We calculate the band gaps of 6 crystals of space group C2/m that contain magnesium with r2SCAN in the unnamed plane-wave code and collect the values in the table below. A relaxation with PBE provides the crystal structures used here. The formula alone fixes the mean atomic mass, so it is not a calculated result.

| crystal | band gap (eV) | mean atomic mass (u) |
|---|---|---|
| Mg2PdPt | 0.0 | 88 |
| MgNiPd2O4 | 0.0 | 45 |
| CsYMg8 | 0.0 | 42 |
| MgZn6O7 | 1.7 | 38 |
| MgGeO3 | 3.3 | 29 |
| K2MgMnF6 | 3.5 | 27 |

In most pairs of crystals, the one with the larger band gap has the lower mean atomic mass.